Crystals of the CsCl type: calculated product of resistivity and mean free path, lattice parameter a and density

Here you find 7 crystals of the CsCl type with their product of resistivity and mean free path, lattice parameter a and density, each calculated with PBE+D3(BJ) in VASP 6.6.1.

| crystal | resistivity × mean free path (×10⁻¹⁶ Ω m²) | a (Å) | density (g/cm³) |
|---|---|---|---|
| LiLu | 13.3 | 3.5669 | 6.7 |
| LuAg | 12.2 | 3.5184 | 10.8 |
| LuAu | 11.5 | 3.4917 | 14.5 |
| CdAg | 9.0 | 3.3274 | 9.9 |
| LiIn | 9.9 | 3.3204 | 5.5 |
| MgAg | 9.0 | 3.2678 | 6.3 |
| LiAg | 9.0 | 3.0799 | 6.5 |

Sort the table by product of resistivity and mean free path, and the lattice parameter a mostly increases along with it. The tendency breaks for LiIn and CdAg. With 9.9 ×10⁻¹⁶ Ω m² against 9.0 ×10⁻¹⁶ Ω m², the product of resistivity and mean free path of LiIn is larger, yet its lattice parameter a (3.3204 Å) is smaller than that of CdAg (3.3274 Å). The 3 crystals that contain lutetium have a mean product of resistivity and mean free path of 12.3 ×10⁻¹⁶ Ω m². The others average 9.2 ×10⁻¹⁶ Ω m².